Using SIESTA at the PBE+D3 level, we have calculated the density and formation energy of 9 crystals of space group Cm, and the table below sets them side by side. Unlike the other columns, the mean atomic mass is not calculated but simply read off from the formula.

\begin{tabular}{lrrr}
\hline
crystal & mean atomic mass (u) & density (g/cm³) & formation energy (eV/atom) \\
\hline
AlGaInP3 & 50.74 & 3.7 & -0.42 \\
MgZn2O3 & 33.84 & 4.6 & -2.01 \\
AlGaInAs3 & 72.72 & 4.8 & -0.36 \\
In3Sb3SeS8 & 69.68 & 4.8 & -0.53 \\
Mg3Cd4Te6Se & 97.65 & 4.9 & -0.60 \\
Mg2Zn3CdO6 & 37.76 & 4.9 & -1.92 \\
In4SbAsP2 & 89.74 & 5.1 & -0.19 \\
Ga5InSb3As3 & 87.79 & 5.3 & -0.21 \\
BiSb3Te3Se3 & 119.40 & 6.4 & -0.23 \\
\hline
\end{tabular}

On the whole, crystals with a higher formation energy also tend to have a higher mean atomic mass, although the trend is not without exceptions. AlGaInAs3 is one case that doesn't fit. Its formation energy of -0.36 eV/atom is higher than the -0.60 eV/atom of Mg3Cd4Te6Se. Its mean atomic mass of 72.72 u is lower than the 97.65 u of Mg3Cd4Te6Se. The 3 crystals that contain magnesium have a mean formation energy of -1.51 eV/atom, while the remaining ones average -0.32 eV/atom.